Crystals of space group Cm: calculated maximum zone-centre phonon frequency without LO shift and formation energy

In the table below are the maximum zone-centre phonon frequency without LO shift and formation energy of 13 crystals of space group Cm. These values were not taken from elsewhere but calculated by us with PET-MAD-S 1.6 in UPET.

```
crystal      max. phonon at Γ, no LO shift (cm⁻¹)  formation energy (eV/atom)
YSc2Al3N6                                  763.83                      -1.601
YAl4GaN6                                   842.01                      -1.405
Mg2ZnCdTe4                                 274.08                      -0.831
ZnCd3Se4                                   208.53                      -0.777
HfSiCN                                     781.33                      -0.570
SrHfP6                                     456.36                      -0.502
AlGa2SbP2                                  419.60                      -0.433
AlGa3Sb3P                                  402.72                      -0.274
GaIn5Sb6                                   195.35                      -0.232
YAl2InAs4N8                                815.45                      -0.225
Al2Ga4Sb3N3                                827.73                      -0.217
Au4Pb2SbP3                                 447.35                      -0.057
CdGe2SnN4                                  841.66                       0.090
```

Of all the entries, YAl4GaN6 shows the highest maximum zone-centre phonon frequency without LO shift, namely 842.01 cm⁻¹, and GaIn5Sb6 the lowest, namely 195.35 cm⁻¹. We see no clear relation between the maximum zone-centre phonon frequency without LO shift and the formation energy in this table.